Computed band gaps for crystals that contain sulfur

The table lists the band gaps of 12 crystals that contain sulfur, calculated with HSE06@PBE in GPAW. Before these calculations, all structures had been relaxed with PBE. Unlike the other columns, the mean atomic mass requires no calculation beyond the formula.

| crystal | structure | mean atomic mass (u) | band gap (eV) |
|---|---|---|---|
| Sb4Te3S3 | C2/m | 96.60 | 0.675 |
| Pb6TeSe3S2 | Cm | 139.32 | 0.724 |
| Ga4TeSe2S | Cm | 74.56 | 1.016 |
| Cd4Te2SeS | Pmm2 | 101.98 | 1.118 |
| GaAuS3 | C2/c | 72.57 | 1.148 |
| Cd5Se4S | I-4m2 | 91.00 | 1.329 |
| Zn4CdTe4S | Imm2 | 91.64 | 1.697 |
| MgCd3Se2S2 | Cmm2 | 72.95 | 1.992 |
| Mg3HgS4 | P3m1 | 50.22 | 2.205 |
| Ca2ZrHfS6 | R3 | 54.22 | 2.690 |
| Sr2SBr2 | Ibam | 73.42 | 3.992 |
| Al2S3 | P6_1 | 30.03 | 4.106 |

The band gap and the mean atomic mass tend to run in opposite directions: a larger band gap usually comes with a lower mean atomic mass. The tendency fails for Zn4CdTe4S and Ga4TeSe2S. Although Zn4CdTe4S has the larger band gap, 1.697 eV against 1.016 eV, its mean atomic mass of 91.64 u is higher than the 74.56 u of Ga4TeSe2S.